Crystals that contain gallium: effective hole mass and elastic constant C12

Here are 20 crystals that contain gallium with their effective hole mass and elastic constant C12. The values come from r2SCAN calculations run in the unnamed plane-wave code.

| crystal | hole mass (mₑ) | C12 (GPa) |
|---|---|---|
| Ga2AsP (P-4m2) | 0.18 | 25.6 |
| ScAl2GaN4 (P4/mmm) | 0.36 | 31.7 |
| Al3GaIn2Sb6 (P3m1) | 0.13 | 33.8 |
| AlGa2Sb2As (P3m1) | 0.12 | 34.7 |
| Al2GaSbAs2 (P3m1) | 0.19 | 37.4 |
| Ga4GeSb2Se (I-42m) | 0.07 | 39.9 |
| GaAlAs2 (P3m1) | 0.20 | 48.0 |
| GaAlP2 (P3m1) | 0.34 | 57.5 |
| Al3Ga2InP6 (P31m) | 0.34 | 57.6 |
| AlGaAg2S4 (I-4) | 0.74 | 60.8 |
| AgGaS2 (P3m1) | 0.56 | 66.2 |
| Ga2CdO4 (I-4) | 0.85 | 87.4 |
| AlGaInN3 (P6_3mc) | 0.53 | 115.3 |
| Sc5GaN6 (P-3m1) | 0.59 | 123.6 |
| ScGa5N6 (R3) | 0.56 | 139.2 |
| YGa2InO6 (P-3m1) | 2.03 | 139.6 |
| ScGa2InO6 (P-3m1) | 2.35 | 159.5 |
| GaInO3 (P6_3/mmc) | 1.60 | 161.9 |
| LuGaO3 (R3c) | 4.30 | 170.3 |
| AlGaTeO6 (P-42_1m) | 1.38 | 172.8 |

AlGaTeO6 has the highest elastic constant C12 in the table (172.8 GPa), and Ga2AsP has the lowest elastic constant C12 (25.6 GPa). As a rule, a larger effective hole mass goes along with a higher elastic constant C12 in this table, though it doesn't hold for every pair. A case that breaks the pattern is ScAl2GaN4. Its effective hole mass is larger than that of Ga4GeSb2Se (0.36 mₑ vs. 0.07 mₑ), and still its elastic constant C12 is lower, 31.7 GPa against 39.9 GPa for Ga4GeSb2Se.

These results don't settle whether all of the crystals can be made. Some are known only from calculations.